Crystals of space group P6/mmm: calculated elastic constant C44, elastic constant C12 and formation energy

I ran MACE-MPA-0 calculations in MACE for 11 crystals of space group P6/mmm, and the table below gives the elastic constant C44, elastic constant C12 and formation energy that came out of them.

| crystal | C44 (GPa) | C12 (GPa) | formation energy (eV/atom) |
|---|---|---|---|
| Cs2Cd3SeN2 | 1.9 | 55 | 0.1317 |
| In2Ni3Ag | 32.8 | 83 | 0.0339 |
| MgCo6Sn6 | 29.2 | 83 | -0.0504 |
| ScCo5 | 60.9 | 121 | -0.1061 |
| KGa9Co2 | 34.3 | 53 | -0.2421 |
| LaNi3B2 | 75.6 | 86 | -0.3670 |
| NbRh6Ge6 | 51.3 | 134 | -0.3871 |
| ThAl2 | 78.8 | 53 | -0.4472 |
| ScPt5 | 45.6 | 164 | -0.5004 |
| CeYIr6B4 | 125.1 | 145 | -0.6843 |
| LaGa2 | 50.6 | 28 | -0.7212 |

The highest formation energy belongs to Cs2Cd3SeN2 and the lowest formation energy belongs to LaGa2, with values of 0.1317 eV/atom and -0.7212 eV/atom. The elastic constant C44 tends to move opposite to the formation energy, in the sense that crystals whose formation energy is higher mostly have a lower elastic constant C44.

Not every pair fits, though. ScCo5 has a formation energy of -0.1061 eV/atom and ScPt5 one of -0.5004 eV/atom, so ScCo5 is the one with the higher formation energy, and still its elastic constant C44 of 60.9 GPa is higher than the 45.6 GPa of ScPt5. I also found LaNi3B2 and LaGa2 running the other way. The formation energy of LaNi3B2 is higher than that of LaGa2, -0.3670 eV/atom versus -0.7212 eV/atom, and yet the elastic constant C44 of LaNi3B2 is higher, at 75.6 GPa versus 50.6 GPa.